# Table of surface energy and mean nearest-neighbour distance for films with (010) faces

Calculated values of surface energy and mean nearest-neighbour distance for 14 films with (010) faces follow. Method: MACE-MPA-0, program: MACE 0.3.16.

```
crystal       crystal structure    film  surface energy (J/m²)  mean nearest-neighbour distance (Å)
WMo(010)                   Cmmm  18.0 Å                   3.03                               2.7177
TaNbCN(010)                  Cm   7.5 Å                   2.29                               2.1349
HfTiSi2(010)             P2_1/m   5.6 Å                   1.83                               2.4824
ZrO2(010)                Pca2_1   5.1 Å                   1.22                               2.0386
NiPdGe2(010)             P2_1/m   5.3 Å                   1.15                               2.3872
Cd2SiO4(010)               Pbam   9.7 Å                   1.11                               1.9324
GeSnO4(010)              P2_1/c   9.8 Å                   1.06                               1.8917
TiO2(010)                  Pbca  13.9 Å                   0.76                               1.8662
TiSnO4(010)                Cmmm  13.3 Å                   0.72                               1.9849
Ta2O5(010)                 Pmmn   6.5 Å                   0.70                               1.9361
TiNiS2(010)                Imm2  11.2 Å                   0.61                               2.2793
NiSb2(010)                 Pnnm   6.3 Å                   0.60                               2.5240
TiIrO4(010)                Cmmm  12.9 Å                   0.57                               1.9595
CsBaI3(010)                Pnma  10.5 Å                   0.17                               3.4861
```

The surface energy is highest for WMo(010) at 3.03 J/m² and lowest for CsBaI3(010) at 0.17 J/m². No clear relation between surface energy and mean nearest-neighbour distance appears in this table.